Computed net spin moment per atom, degree of spin polarisation near the Fermi level and density of states near the Fermi level for crystals of space group Fm-3m that contain oxygen

This table collects calculated net spin moment per atom, degree of spin polarisation near the Fermi level and density of states near the Fermi level for 9 crystals of space group Fm-3m that contain oxygen, obtained with PBEsol in VASP. All crystal structures had previously been relaxed using PBE. Unlike the other columns, the mean atomic mass is not calculated but taken from the formula.

| crystal | net moment per atom (μB) | degree of spin polarisation (%) | DOS within 0.2 eV of the Fermi level (states/eV per atom) | mean atomic mass (u) |
|---|---|---|---|---|
| Y2AlFeO6 | 0.10 | 99.99 | 0.4 | 36 |
| La2TiFeO6 | 0.40 | 99.85 | 0.3 | 48 |
| La2MnFeO6 | 0.70 | 98.40 | 0.3 | 48 |
| KHf2TiO6 | 0.10 | 96.98 | 0.4 | 54 |
| Ba2ZnOsO6 | 0.20 | 86.35 | 0.5 | 63 |
| La2MnCoO6 | 0.58 | 68.73 | 0.5 | 49 |
| Sr2MgReO6 | 0.09 | 56.67 | 0.4 | 48 |
| La2CrFeO6 | 0.73 | 25.82 | 0.6 | 48 |
| Sr2MgIrO6 | 0.14 | 0.88 | 0.6 | 49 |

- La2CrFeO6 has the largest net spin moment per atom in the set, 0.73 μB, while Sr2MgReO6 has the smallest net spin moment per atom, 0.09 μB.
- Sorting by the net spin moment per atom gives no clear order in the density of states near the Fermi level.
- Crystals that contain lanthanum, 4 in number, have a mean net spin moment per atom of 0.60 μB, while the rest average 0.13 μB.